We calculated the transverse speed of sound and bulk modulus of 10 crystals that contain germanium with SevenNet-0 in SevenNet. The table collects the results. Mean atomic masses are obtained from the formulas alone and are not results of the calculations.

\begin{tabular}{lrrr}
\hline
crystal & transverse speed of sound (km/s) & bulk modulus (GPa) & mean atomic mass (u) \\
\hline
GeO2 (C2/m) & 3.744 & 164.02 & 35 \\
Ni3IrSi3Ge (Pm) & 2.090 & 165.70 & 66 \\
CsRbGeF6 (F-43m) & 1.252 & 15.02 & 45 \\
LuTaSiGeO8 (I-4m2) & 3.341 & 192.40 & 49 \\
MgAg2GeSe2S2 (Fmm2) & 1.597 & 46.19 & 67 \\
Cd2SiGeP4 (I-4) & 2.261 & 63.23 & 56 \\
ZrHfSiGeO8 (Pmmm) & 3.931 & 213.92 & 42 \\
Hf2NbGeO8 (C2/m) & 3.261 & 195.18 & 54 \\
Ni3PtSi2Ge2 (Pm) & 1.922 & 146.00 & 72 \\
CoSiGe (P4/nmm) & 1.818 & 132.50 & 53 \\
\hline
\end{tabular}

A higher bulk modulus mostly goes with a higher transverse speed of sound. Compared with GeO2, Hf2NbGeO8 has the higher bulk modulus (195.18 GPa against 164.02 GPa), yet its transverse speed of sound is lower, at 3.261 km/s against 3.744 km/s.

The mean transverse speed of sound is 3.569 km/s for the 4 crystals that contain oxygen and 1.823 km/s for the others. The transverse speed of sound ranges from 1.252 km/s for CsRbGeF6 to 3.931 km/s for ZrHfSiGeO8.